This table gives calculated density of states near the Fermi level and maximum shift of a host atom for 11 point defects in crystals that contain titanium. All values come from PBEsol calculations that we run in VASP 6.6.1.

| crystal | crystal structure | defect | DOS within 0.4 eV of the Fermi level (states/eV per atom) | max. shift of a host atom (Å) |
|---|---|---|---|---|
| TiIrSi2 | P2_1/m | Ti vacancy, cell of 31 atoms | 0.5 | 0.34 |
| CaTiB4C4 | P4/m | Ti vacancy, cell of 39 atoms | 0.2 | 0.27 |
| ZrTiSi4 | Amm2 | Ti vacancy, cell of 29 atoms | 0.3 | 0.15 |
| TiAlCo2 | P4/mmm | Al vacancy, cell of 31 atoms | 0.6 | 0.12 |
| Li3Ti8O16 | P-4m2 | O vacancy (site 4 of 4), cell of 26 atoms | 0.4 | 0.09 |
| TiAlGa | I4_1md | Ti-on-Al antisite (next to 2 Al, 6 Ga and 4 Ti), cell of 24 atoms | 0.5 | 0.08 |
| Ti5Re24 | I-43m | Re-on-Ti antisite (next to 12 Re and 4 Ti), cell of 29 atoms | 0.9 | 0.07 |
| TiSi2 | Cmcm | Si-on-Ti antisite, cell of 30 atoms | 0.3 | 0.06 |
| Ti2GeC | P6_3/mmc | Ge vacancy, cell of 31 atoms | 0.5 | 0.06 |
| Ti3TaSi4 | Pmmm | Ta-on-Ti antisite (site 2 of 3), cell of 32 atoms | 0.6 | 0.05 |
| Zr2HfTiN4 | Pmm2 | Zr-on-Hf antisite, cell of 32 atoms | 0.3 | 0.03 |

At 0.34 Å, the maximum shift of a host atom of the Ti vacancy in TiIrSi2 is the largest maximum shift of a host atom in the table. The smallest maximum shift of a host atom belongs to the Zr-on-Hf antisite in Zr2HfTiN4, with 0.03 Å. In this table, the maximum shift of a host atom and the density of states near the Fermi level show no clear relation.